Results for net spin moments per atom of crystals that contain chromium

For 12 crystals that contain chromium, the net spin moments per atom were calculated with revTPSS using VASP, and the values are given below. The structures used here had been relaxed beforehand with PBE. It should be kept in mind that the mean atomic mass is given by the formula alone.

| crystal | structure | mean atomic mass (u) | net moment per atom (μB) |
|---|---|---|---|
| VCrO3 | R32 | 30.19 | 0.00 |
| TiCr2Mo3N6 | P-31m | 43.65 | 0.22 |
| CrCuGe2O6 | R3 | 35.68 | 0.30 |
| VCrO4 | I4_1md | 27.82 | 0.50 |
| LaCrO3 | cubic perovskite | 47.78 | 0.60 |
| TiCrN2 | P4/mmm | 31.97 | 0.61 |
| ZrCrN2 | P4/mmm | 42.81 | 0.72 |
| CuCrO2 | R-3m | 36.88 | 0.75 |
| Cr2HgS4 | spinel | 61.83 | 0.86 |
| Cr2CdS4 | spinel | 49.23 | 0.86 |
| Cr3Fe3Sn2 | P-6m2 | 70.12 | 0.92 |
| CrSe | wurtzite | 65.48 | 2.00 |

The largest net spin moment per atom in the table is found for CrSe (2.00 μB), the smallest for VCrO3 (0.00 μB). Crystals with a higher mean atomic mass tend to have a larger net spin moment per atom as well. This tendency is not followed by TiCr2Mo3N6 and TiCrN2. Although TiCr2Mo3N6 has the higher mean atomic mass (43.65 u, compared with 31.97 u for TiCrN2), its net spin moment per atom of 0.22 μB is smaller than the 0.61 μB of TiCrN2. Among the crystals, 5 contain oxygen. Their mean net spin moment per atom is 0.43 μB, against 0.88 μB for the remainder.